For 6 single layers that contain selenium the calculated work function and density of states near the Fermi level are given below. The calculations used LDA and were run in VASP. The structures used here come from earlier relaxations with PBE.

```
crystal   work function (eV)  DOS within 0.2 eV of the Fermi level (states/eV per atom)
VPtSe2S2                5.67                                                      0.396
ZrVSe2S2                5.77                                                      0.633
VSnSe2S2                5.85                                                      0.553
Zr2Te3Se                5.16                                                      0.230
SnTeSe                  5.50                                                      0.295
HfVSe2S2                5.78                                                      0.583
```

Crystals with a higher density of states near the Fermi level tend to have a larger work function as well, though not in every case. ZrVSe2S2 and VSnSe2S2 go against this tendency. ZrVSe2S2 has the higher density of states near the Fermi level (0.633 states/eV per atom against 0.553 states/eV per atom), yet its work function is smaller (5.77 eV against 5.85 eV). Of all entries, VSnSe2S2 shows the largest work function (5.85 eV) and Zr2Te3Se the smallest (5.16 eV).